**Computed minimum direct gap and effective electron mass of crystals of four elements**

The following 14 crystals of four elements were calculated with PBE+D4. The program was VASP. The table shows their minimum direct gap and effective electron mass. The crystal structures had been relaxed beforehand with PBE. The column for mean atomic mass is taken from the formula alone, not from the calculations.

```
crystal     structure  minimum direct gap (eV)  mean atomic mass (u)  electron mass (mₑ)
Cd8Te6SeS        Pmm2                    0.457                110.99               0.055
Zn2CdHgS4        P3m1                    0.652                 71.50               0.102
MgCdSeS          P3m1                    1.204                 61.94               0.156
MgZn2Cd3S6       P3m1                    1.371                 57.05               0.164
GaTlTeS            Pm                    0.429                108.44               0.217
AlGaIn2O6          R3                    1.995                 42.23               0.218
AlGaIn2O6       P-6m2                    1.956                 42.23               0.224
Na6IBrO2       P4/mmm                    1.903                 37.67               0.288
Na2MgSi2O6        R-3                    3.639                 20.22               0.432
MgCu2Si2O6        R-3                    1.163                 27.60               0.570
Al2CuAgO4       P-6m2                    1.817                 36.17               0.649
Ca4B3SbO10         Cm                    3.680                 26.36               0.890
Cd4B3SbO10         Cm                    2.683                 42.43               0.905
Zn4B3SbO10         Cm                    3.007                 31.98               0.935
```

At the top of the range lies Zn4B3SbO10, with an effective electron mass of 0.935 mₑ. At the bottom lies Cd8Te6SeS, with 0.055 mₑ. The mean atomic mass and the effective electron mass tend to move in opposite directions. Where the mean atomic mass is higher, the effective electron mass is mostly smaller. Compare Cd4B3SbO10 and Na2MgSi2O6. The mean atomic mass of Cd4B3SbO10 is higher, at 42.43 u against 20.22 u. Yet its effective electron mass is larger: 0.905 mₑ against 0.432 mₑ. Consider the 3 crystals that contain boron. Their mean effective electron mass is 0.910 mₑ. The remaining crystals average 0.280 mₑ.